Crystals with the fluorite structure, computed density and lattice parameter a

For 7 crystals with the fluorite structure, the density and lattice parameter a were calculated with PBE using VASP. The results are collected in the following table. The mean atomic mass is not a product of the calculations. It is fixed by the chemical formula.

| crystal | density (g/cm³) | mean atomic mass (u) | a (Å) |
|---|---|---|---|
| MgH2 | 1.63 | 9 | 4.748 |
| GeH2 | 4.29 | 25 | 4.871 |
| CuRh2 | 9.69 | 90 | 5.691 |
| MnCd2 | 6.79 | 93 | 6.491 |
| InAg2 | 7.89 | 110 | 6.529 |
| PtBr2 | 8.03 | 118 | 6.619 |
| BaTa2 | 10.64 | 166 | 6.780 |

The ranking by lattice parameter a and the ranking by mean atomic mass coincide for every crystal in the table.